Data on change in volume per atom, substitution energy and distance to the site's neighbours for mercury-doped crystals

This table gives the change in volume per atom, substitution energy and distance to the site's neighbours of 14 mercury-doped crystals. Every value was computed with PET-OMat-S using UPET 0.3.1.

```
crystal     crystal structure                      defect  change in volume (%)  substitution energy (eV)  mean distance to neighbours (Å)
InBO3                    R-3c  Hg-doped, cell of 40 atoms                   4.8                     9.148                           2.0615
Ga3InCu4O8               P2/m  Hg-doped, cell of 32 atoms                   2.1                     1.451                           2.0873
ZrHfAl4C5                 R3m  Hg-doped, cell of 33 atoms                   2.8                     5.318                           2.2761
AlGaO3                    R3c  Hg-doped, cell of 40 atoms                   2.8                     5.718                           2.3455
BAs               zinc blende  Hg-doped, cell of 32 atoms                   5.5                     2.987                           2.4587
ZnSiP2                  I-42d  Hg-doped, cell of 40 atoms                   1.2                     1.175                           2.5285
InAs              zinc blende  Hg-doped, cell of 32 atoms                  -0.2                     1.048                           2.6754
Cu3PSe4                Pmn2_1  Hg-doped, cell of 32 atoms                   2.8                     0.554                           2.7082
Al3InSb3As                R3m  Hg-doped, cell of 32 atoms                  -0.5                     0.580                           2.7825
AlSb              zinc blende  Hg-doped, cell of 54 atoms                   0.7                     0.824                           2.7913
GaAlSb2                 I-42d  Hg-doped, cell of 40 atoms                   0.7                     0.721                           2.7990
NbAl3                  I4/mmm  Hg-doped, cell of 36 atoms                   1.0                     1.237                           2.8789
In7Au4Sn                P-43m  Hg-doped, cell of 24 atoms                   0.8                     0.454                           2.9541
Ag                        fcc  Hg-doped, cell of 27 atoms                   0.8                     0.045                           2.9658
```

Crystals with a larger distance to the site's neighbours mostly have a lower substitution energy, though there are exceptions. Hg-doped NbAl3 and Hg-doped Cu3PSe4 run against this tendency: Hg-doped NbAl3 has the larger distance to the site's neighbours of the two (2.8789 Å against 2.7082 Å), yet its substitution energy is higher (1.237 eV against 0.554 eV). Of the entries, 3 contain oxygen. Their mean distance to the site's neighbours is 2.1648 Å, against 2.7108 Å for the remainder. Values of distance to the site's neighbours range from 2.0615 Å for Hg-doped InBO3 up to 2.9658 Å for Hg-doped Ag. The defects are neutral, and their energies are for atoms exchanged with the pure elements.